Results for films with (110) faces: band gap, mean nearest-neighbour distance, density of states near the Fermi level and surface energy

The table below lists the band gap, mean nearest-neighbour distance, density of states near the Fermi level and surface energy of 7 films with (110) faces, all calculated with r2SCAN in VASP.

<table>
<tr><th>crystal</th><th>crystal structure</th><th>film</th><th>band gap (eV)</th><th>mean nearest-neighbour distance (Å)</th><th>DOS within 0.2 eV of the Fermi level (states/eV per atom)</th><th>surface energy (J/m²)</th></tr>
<tr><td>LiCdPtSn(110)</td><td>F-43m</td><td>9.2 Å</td><td>0.00</td><td>2.769</td><td>0.31</td><td>0.7</td></tr>
<tr><td>LiBi(110)</td><td>P4/mmm</td><td>7.1 Å</td><td>0.00</td><td>3.160</td><td>0.51</td><td>0.4</td></tr>
<tr><td>TiNbCu2(110)</td><td>P4mm</td><td>8.8 Å</td><td>0.00</td><td>2.562</td><td>0.83</td><td>2.1</td></tr>
<tr><td>ZnCdPt2(110)</td><td>P4/mmm</td><td>6.1 Å</td><td>0.00</td><td>2.654</td><td>0.28</td><td>1.5</td></tr>
<tr><td>AuW(110)</td><td>CsCl type</td><td>4.5 Å</td><td>0.00</td><td>2.699</td><td>1.34</td><td>1.2</td></tr>
<tr><td>Ag5Au4(110)</td><td>I4/mmm</td><td>12.2 Å</td><td>0.00</td><td>2.880</td><td>0.28</td><td>1.0</td></tr>
<tr><td>WMoSi4(110)</td><td>P4/mmm</td><td>6.8 Å</td><td>0.00</td><td>2.542</td><td>0.59</td><td>2.3</td></tr>
</table>

- There is a rough trend that the surface energy is lower where the mean nearest-neighbour distance is larger.
- Ag5Au4(110) and LiCdPtSn(110) do not follow this. The mean nearest-neighbour distance of Ag5Au4(110) is larger (2.880 Å versus 2.769 Å), but its surface energy of 1.0 J/m² is higher than the 0.7 J/m² of LiCdPtSn(110).
- In terms of mean nearest-neighbour distance, WMoSi4(110) sits at the low end with 2.542 Å and LiBi(110) at the high end with 3.160 Å.